Point defects in crystals that contain titanium: calculated density of states near the Fermi level, substitution energy and distance to the site's neighbours

Each of the 7 point defects in crystals that contain titanium in the table was calculated with PBEsol in the unnamed plane-wave code, and the columns give the resulting density of states near the Fermi level, substitution energy and distance to the site's neighbours.

| crystal | crystal structure | defect | DOS within 0.4 eV of the Fermi level (states/eV per atom) | substitution energy (eV) | mean distance to neighbours (Å) |
|---|---|---|---|---|---|
| ZrHfTiN3 | Imm2 | B-doped, cell of 30 atoms | 0.364 | 2.487 | 2.2366 |
| ZrHfTi2N4 | C2/m | Bi-doped, cell of 32 atoms | 0.378 | 8.169 | 2.3374 |
| TiN | rock salt | Ba-doped, cell of 54 atoms | 0.395 | 8.780 | 2.3883 |
| Ti2InN | P6_3/mmc | Hf-doped, cell of 32 atoms | 0.516 | 0.336 | 2.1687 |
| TiAl4Mo | Amm2 | Si-doped, cell of 36 atoms | 0.605 | -0.121 | 2.7798 |
| Ti3Co3SiGe2 | P-6 | Al-doped, cell of 27 atoms | 0.720 | 1.119 | 2.5452 |
| ZrTiCu2 | Cm | Ag-doped, cell of 24 atoms | 1.077 | 0.425 | 2.7726 |

- Where the distance to the site's neighbours is larger, the density of states near the Fermi level is usually higher too.
- Bi-doped ZrHfTi2N4 has a larger distance to the site's neighbours than Hf-doped Ti2InN (2.3374 Å against 2.1687 Å), yet its density of states near the Fermi level is lower: 0.378 states/eV per atom against 0.516 states/eV per atom.
- A mean density of states near the Fermi level of 0.413 states/eV per atom holds for the 4 crystals that contain nitrogen, and a mean of 0.801 states/eV per atom for all others.

Each defect is neutral, and its energy is defined by exchange of atoms with the pure elements.